Calculations with PBEsol in FLEUR gave the minimum direct gaps shown below for 14 crystals that contain aluminium. Structures: relaxed in advance with HSE06, not with the method used for these values. Unlike the other columns, the mean atomic mass is fixed by the formula alone.

```
crystal,minimum direct gap (eV),mean atomic mass (u)
AlCuS2 (I-42d),1.665,38.7
AlAgTe2 (I-42d),1.082,97.5
LaAlO3 (R-3c),3.946,42.8
AlAuS2 (I-42d),0.739,72.0
AlAgO2 (R-3m),2.822,41.7
ScAl3N4 (P-43m),3.619,22.7
GaAlAs2 (I-42d),1.127,61.6
Al2O3 (R-3c),6.182,20.4
AlCuSe2 (I-42d),0.894,62.1
NbAlO4 (P2_12_12),2.677,30.6
Al3GaP4 (Amm2),1.472,34.3
AlCdPS (R3m),1.703,50.6
AlAuTe2 (I-42d),0.236,119.8
AlCuO2 (R-3m),2.512,30.6
```

Of all entries, Al2O3 has the largest minimum direct gap (6.182 eV). The smallest belongs to AlAuTe2 (0.236 eV). Most crystals with a higher mean atomic mass show a smaller minimum direct gap. One exception is LaAlO3 against AlCuO2: LaAlO3 has the higher mean atomic mass (42.8 u against 30.6 u), yet its minimum direct gap is larger (3.946 eV against 2.512 eV).